A table of degree of spin polarisation near the Fermi level, maximum atomic spin moment and mean nearest-neighbour distance for crystals with the Heusler structure

For 9 crystals with the Heusler structure, the table gives the degree of spin polarisation near the Fermi level, maximum atomic spin moment and mean nearest-neighbour distance. These are calculated values, obtained with PW91 in GPAW.

| crystal | degree of spin polarisation (%) | max. spin moment of an atom (μB) | mean nearest-neighbour distance (Å) |
|---|---|---|---|
| MnNi2Ge | 24.10 | 3.3 | 2.5150 |
| Mn2AlW | 66.36 | 0.5 | 2.5543 |
| NbMn2Al | 96.60 | 1.2 | 2.5969 |
| MnInNi2 | 34.18 | 3.5 | 2.6204 |
| TiAl2Co | 75.88 | 0.6 | 2.6251 |
| NbMnRu2 | 66.72 | 3.4 | 2.6815 |
| MnInCu2 | 12.20 | 3.6 | 2.6862 |
| MnRh2Sn | 10.21 | 3.7 | 2.7294 |
| Mg2MnIn | 47.21 | 3.6 | 2.9579 |

There is a tendency for the mean nearest-neighbour distance and the maximum atomic spin moment to rise together, so a larger mean nearest-neighbour distance usually comes with a larger maximum atomic spin moment. One exception is TiAl2Co, with a mean nearest-neighbour distance of 2.6251 Å and a maximum atomic spin moment of 0.6 μB, compared with MnNi2Ge, with a mean nearest-neighbour distance of 2.5150 Å and a maximum atomic spin moment of 3.3 μB. Its mean nearest-neighbour distance is larger, but its maximum atomic spin moment is smaller. The mean nearest-neighbour distance spans from 2.5150 Å for MnNi2Ge to 2.9579 Å for Mg2MnIn.